### Computed elastic constant C33, Poisson's ratio and Young's modulus of crystals of space group P-4m2

The table lists elastic constant C33, Poisson's ratio and Young's modulus for 7 crystals of space group P-4m2, calculated at the PBEsol level with the unnamed code. Such calculations do not show whether all of these crystals can be made, and some exist only on paper.

| crystal | C33 (GPa) | Poisson's ratio | Young's modulus (GPa) |
|---|---|---|---|
| Cd2SeO | 64 | 0.41 | 38.7 |
| Al3CuP2Te2 | 98 | 0.30 | 85.3 |
| Al2GaInSb4 | 75 | 0.27 | 68.8 |
| Al3CuP2S2 | 120 | 0.31 | 103.0 |
| VAl2Mo5 | 434 | 0.27 | 322.5 |
| Al3CuP2Se2 | 110 | 0.31 | 93.3 |
| TiIr2Mo5 | 518 | 0.32 | 313.5 |

Crystals with a higher Young's modulus mostly have a higher elastic constant C33 as well. An exception is VAl2Mo5: its Young's modulus is higher than that of TiIr2Mo5 (322.5 GPa against 313.5 GPa), yet its elastic constant C33 is lower (434 GPa against 518 GPa). Among these crystals, VAl2Mo5 shows the highest Young's modulus and Cd2SeO the lowest, with 322.5 GPa and 38.7 GPa. Replacing one element by its heavier group neighbours lowers the Young's modulus each time: Al3CuP2S2 103.0 GPa, Al3CuP2Se2 93.3 GPa, Al3CuP2Te2 85.3 GPa.